## Numerical results for crystals of space group I-42m that contain tellurium: formation energy and lattice parameter a

The table lists the calculated formation energy and lattice parameter a of 14 crystals of space group I-42m that contain tellurium. All values were obtained with MACE-MPA-0 in MACE. Whether each of these crystals can be made is not settled by such calculations, and some of them exist only on paper.

```json
[
  {"crystal": "Al2CuAgTe4", "formation energy (eV/atom)": -0.3541, "a (Å)": 6.159},
  {"crystal": "Ca2GaAgTe4", "formation energy (eV/atom)": -0.8155, "a (Å)": 6.820},
  {"crystal": "ZnCu2SiTe4", "formation energy (eV/atom)": -0.2077, "a (Å)": 6.059},
  {"crystal": "AlCo2AgTe4", "formation energy (eV/atom)": -0.0749, "a (Å)": 6.107},
  {"crystal": "Mg2AlCuTe4", "formation energy (eV/atom)": -0.6169, "a (Å)": 6.309},
  {"crystal": "CdCu2SnTe4", "formation energy (eV/atom)": -0.2482, "a (Å)": 6.325},
  {"crystal": "LiMn2InTe4", "formation energy (eV/atom)": -0.4192, "a (Å)": 6.412},
  {"crystal": "AlNi2AgTe4", "formation energy (eV/atom)": -0.1810, "a (Å)": 6.097},
  {"crystal": "Ca2GaCuTe4", "formation energy (eV/atom)": -0.7657, "a (Å)": 6.540},
  {"crystal": "CdCu2SiTe4", "formation energy (eV/atom)": -0.2105, "a (Å)": 6.220},
  {"crystal": "Zn2GaCuTe4", "formation energy (eV/atom)": -0.4018, "a (Å)": 6.165},
  {"crystal": "NaMn2InTe4", "formation energy (eV/atom)": -0.3914, "a (Å)": 6.694},
  {"crystal": "Cu2HgSiTe4", "formation energy (eV/atom)": -0.1449, "a (Å)": 6.226},
  {"crystal": "Mn2InAgTe4", "formation energy (eV/atom)": -0.2501, "a (Å)": 6.446}
]
```

The lattice parameter a and the formation energy tend to move in opposite directions: where the lattice parameter a is larger, the formation energy is mostly lower. Compared with Zn2GaCuTe4, CdCu2SnTe4 has a larger lattice parameter a (6.325 Å against 6.165 Å) but a formation energy that is higher (-0.2482 eV/atom against -0.4018 eV/atom). This pair runs against the tendency. A further exception concerns NaMn2InTe4 and Mg2AlCuTe4: NaMn2InTe4 has the larger lattice parameter a (6.694 Å against 6.309 Å), yet its formation energy is higher (-0.3914 eV/atom against -0.6169 eV/atom).